The table lists the calculated band gaps of 6 crystals that contain gallium, obtained with revPBE+D3(BJ) in SIESTA. All crystal structures were relaxed beforehand with PBEsol. Unlike the other columns, the mean atomic mass follows directly from the formula.

| crystal | structure | mean atomic mass (u) | band gap (eV) |
|---|---|---|---|
| GaN | wurtzite | 41.9 | 2.09 |
| AlGaInN3 | P2_1 | 42.3 | 1.87 |
| AlGa2AsP2 | Cm | 50.5 | 1.58 |
| LaGaO3 | R-3c | 51.3 | 3.81 |
| GaAlAs2 | Cm | 61.6 | 1.35 |
| GaAlSb2 | R3m | 85.1 | 0.55 |

The crystals with a larger band gap mostly have a lower mean atomic mass. Against this tendency, LaGaO3 has a larger band gap than AlGaInN3 (3.81 eV and 1.87 eV) and still a higher mean atomic mass (51.3 u and 42.3 u).